### Band gap, density and volume per atom across crystals that contain tin

Below are 13 crystals that contain tin. The band gap, density and volume per atom shown for them are RPBE+D3 results from VASP 6.6.1. The mean atomic mass is not a calculated result. It follows directly from the formula.

| crystal | band gap (eV) | density (g/cm³) | volume per atom (Å³) | mean atomic mass (u) |
|---|---|---|---|---|
| GeSnC14 (P-4m2) | 1.7 | 4.843 | 7.70 | 22 |
| Si2GeSnO8 (P1) | 3.1 | 3.071 | 16.92 | 31 |
| SnO2 (rutile) | 0.7 | 6.629 | 12.58 | 50 |
| SnO2 (C222_1) | 2.1 | 3.739 | 22.31 | 50 |
| SrSnO3 (cubic perovskite) | 0.9 | 6.005 | 14.07 | 51 |
| ZnCdSn2O6 (R3) | 1.2 | 6.670 | 12.73 | 51 |
| LiSnP (P4/nmm) | 0.0 | 3.917 | 22.13 | 52 |
| ZnSnN2 (P-6m2) | 0.0 | 5.847 | 15.06 | 53 |
| MgSnP (P4/nmm) | 0.0 | 4.271 | 22.55 | 58 |
| BaSnO3 (cubic perovskite) | 0.3 | 6.812 | 14.82 | 61 |
| MgCu4Sn (F-43m) | 0.0 | 7.596 | 14.47 | 66 |
| Cu2ZnSnSe4 (I-4) | 0.0 | 5.629 | 23.12 | 78 |
| SrSnP (P4/nmm) | 0.0 | 4.473 | 29.37 | 79 |

Put the mean atomic mass next to the band gap. Where the mean atomic mass is higher, the band gap is mostly smaller. BaSnO3 and LiSnP break the pattern. The mean atomic mass of BaSnO3 is higher: 61 u against 52 u. But its band gap is larger: 0.3 eV against 0.0 eV.